Using UPET 0.3.1 and PET-OMAD-S, we calculated the outward shift of the neighbours and maximum shift of a host atom of 8 point defects in crystals that contain tungsten, and the table that follows lists them for each crystal.

```
crystal   crystal structure                                      defect  mean outward shift of neighbours (Å)  max. shift of a host atom (Å)
ZrHfWMo3                R3m          W-on-Mo antisite, cell of 24 atoms                                  0.00                          0.006
WMo3                   R-3m          Mo-on-W antisite, cell of 32 atoms                                  0.00                          0.003
CrWSi4                 C2/m                Cr vacancy, cell of 35 atoms                                 -0.02                          0.042
W2Mo              CdI2 type                Mo vacancy, cell of 26 atoms                                 -0.02                          0.026
HfWO4                P4/mmm          W-on-Hf antisite, cell of 24 atoms                                 -0.04                          0.042
Al10WMo                P312  Al vacancy (site 5 of 5), cell of 35 atoms                                 -0.05                          0.118
NbW2Si6                C2/m                 W vacancy, cell of 26 atoms                                 -0.05                          0.081
NbW                    Cmmm                Nb vacancy, cell of 31 atoms                                 -0.06                          0.096
```

The maximum shift of a host atom ranges from 0.003 Å for the Mo-on-W antisite in WMo3 up to 0.118 Å for the Al vacancy in Al10WMo. If you plot the maximum shift of a host atom against the outward shift of the neighbours, most points follow a falling trend, so a larger outward shift of the neighbours usually means a smaller maximum shift of a host atom. Not every pair follows the trend. Compare the Al vacancy in Al10WMo and the Nb vacancy in NbW: the outward shift of the neighbours is -0.05 Å for the Al vacancy in Al10WMo and -0.06 Å for the Nb vacancy in NbW, while the maximum shift of a host atom is 0.118 Å and 0.096 Å, so here the maximum shift of a host atom is larger for the crystal whose outward shift of the neighbours is larger.